Density and band gap of crystals of space group P-42_1m

For 10 crystals of space group P-42_1m, the density and band gap were calculated with r2SCAN, using VASP, and are listed in the table. The mean atomic mass comes from the formula of each crystal rather than from the calculations.

| crystal | density (g/cm³) | band gap (eV) | mean atomic mass (u) |
|---|---|---|---|
| Na2SrSiS4 | 2.18 | 3.42 | 36.24 |
| Sr2MgSi2O7 | 3.68 | 5.24 | 30.64 |
| BaS3 | 3.86 | 1.82 | 58.38 |
| NaGe5 | 5.18 | 0.00 | 64.36 |
| ZrGeO4 | 5.70 | 3.15 | 37.98 |
| Cu3Se2 | 6.67 | 0.00 | 69.72 |
| WO3 | 6.86 | 1.53 | 57.96 |
| HfSiO4 | 7.49 | 3.71 | 45.10 |
| MgBi2O6 | 7.58 | 0.00 | 59.81 |
| HfGeO4 | 8.02 | 3.21 | 52.52 |

As a rule, the band gap is smaller where the mean atomic mass is higher, though the trend is not strict. For BaS3 and WO3, the relation is reversed. The mean atomic mass of BaS3 is higher (58.38 u against 57.96 u), but its band gap is larger (1.82 eV against 1.53 eV).